We calculate the transverse speed of sound and mean nearest-neighbour distance of 11 crystals that contain tellurium with PET-OMAD-S, using UPET, and collect the values in the table below.

```json
[
  {"crystal": "GeSn2Te3Se (Cm)", "transverse speed of sound (km/s)": 1.68, "mean nearest-neighbour distance (Å)": 2.818},
  {"crystal": "Cd4TeS3 (Cm)", "transverse speed of sound (km/s)": 1.73, "mean nearest-neighbour distance (Å)": 2.562},
  {"crystal": "Cd4Te3S (Cm)", "transverse speed of sound (km/s)": 1.54, "mean nearest-neighbour distance (Å)": 2.671},
  {"crystal": "Bi3SbTe3Se3 (Cm)", "transverse speed of sound (km/s)": 1.52, "mean nearest-neighbour distance (Å)": 2.931},
  {"crystal": "ReTeS (F-43m)", "transverse speed of sound (km/s)": 2.08, "mean nearest-neighbour distance (Å)": 2.485},
  {"crystal": "Zn4Te2SeS (P3m1)", "transverse speed of sound (km/s)": 2.17, "mean nearest-neighbour distance (Å)": 2.466},
  {"crystal": "InMo3Te3 (P6_3/m)", "transverse speed of sound (km/s)": 1.76, "mean nearest-neighbour distance (Å)": 2.834},
  {"crystal": "MgCd3Te4 (Cm)", "transverse speed of sound (km/s)": 1.52, "mean nearest-neighbour distance (Å)": 2.800},
  {"crystal": "Zn4Te2SeS (R3m)", "transverse speed of sound (km/s)": 2.23, "mean nearest-neighbour distance (Å)": 2.457},
  {"crystal": "Mg5Te3Se2 (C2/m)", "transverse speed of sound (km/s)": 2.71, "mean nearest-neighbour distance (Å)": 2.769},
  {"crystal": "Te5Se3 (I4/mmm)", "transverse speed of sound (km/s)": 1.48, "mean nearest-neighbour distance (Å)": 2.969}
]
```

Zn4Te2SeS (R3m) marks the lower end of the mean nearest-neighbour distance values with 2.457 Å, and Te5Se3 the upper end with 2.969 Å. The table shows a tendency for the transverse speed of sound to decrease as the mean nearest-neighbour distance increases. Counter to this tendency, the transverse speed of sound of InMo3Te3 (1.76 km/s) is higher than that of Cd4Te3S (1.54 km/s), even though the mean nearest-neighbour distance of InMo3Te3 is larger (2.834 Å vs 2.671 Å).